Table of outward shift of the neighbours and maximum shift of a host atom for point defects in crystals that contain cobalt

The table lists the outward shift of the neighbours and maximum shift of a host atom of 9 point defects in crystals that contain cobalt, calculated with r2SCAN in the unnamed plane-wave code.

```
crystal      crystal structure                                             defect  mean outward shift of neighbours (Å)  max. shift of a host atom (Å)
Al6Co3NiRu2               Pmmm                Ni-on-Ru antisite, cell of 24 atoms                                  0.00                           0.04
CoNi9Pd2                P4/mmm  Pd-on-Ni antisite (site 2 of 4), cell of 48 atoms                                  0.05                           0.07
Hf4Co7Ge6                Im-3m         Co vacancy (4-fold site), cell of 33 atoms                                 −0.07                           0.07
NbAlCo2                Heusler                Nb-on-Co antisite, cell of 32 atoms                                  0.07                           0.08
Ti2CoNiSi8                Cmmm                       Ti vacancy, cell of 23 atoms                                 −0.04                           0.10
VCoNiSi3                   R3m          V vacancy (4-fold site), cell of 35 atoms                                  0.08                           0.13
Sc4Co7Ge6                Im-3m  Sc-on-Co antisite (6-fold site), cell of 34 atoms                                  0.13                           0.13
Al2CoNi                   P2_1                Al-on-Ni antisite, cell of 32 atoms                                  0.03                           0.14
Al2CoO4                 spinel                Al-on-Co antisite, cell of 56 atoms                                 −0.15                           0.15
```

Sorted by outward shift of the neighbours, the crystals show no systematic order in maximum shift of a host atom. The Sc-on-Co antisite in Sc4Co7Ge6 has the largest outward shift of the neighbours in the table (0.13 Å). The smallest outward shift of the neighbours is found for the Al-on-Co antisite in Al2CoO4 (−0.15 Å).